Here we collect calculated values of the band gap and maximum atomic spin moment for 7 crystals that contain iron. Every value comes from AM05+U calculations run in VASP. We take the structures as relaxed with PBE, a separate method from the one behind the tabulated values.

```
crystal      structure  band gap (eV)  max. spin moment of an atom (μB)
CaTaFePbO6       F-43m            1.7                              4.29
ZnFeC2O6           R-3            0.0                              3.80
CaFePbBiO6       F-43m            0.0                              3.53
MnFeC2O6           R-3            0.0                              4.67
FeCuC2O6           R-3            0.3                              4.19
CaNbFePbO6       F-43m            1.5                              4.28
Cs2Fe2I3Cl3         Cm            2.2                              3.69
```

In this table there is no clear relation between the maximum atomic spin moment and the band gap. Of the crystals listed, MnFeC2O6 has the largest maximum atomic spin moment (4.67 μB) and CaFePbBiO6 the smallest (3.53 μB).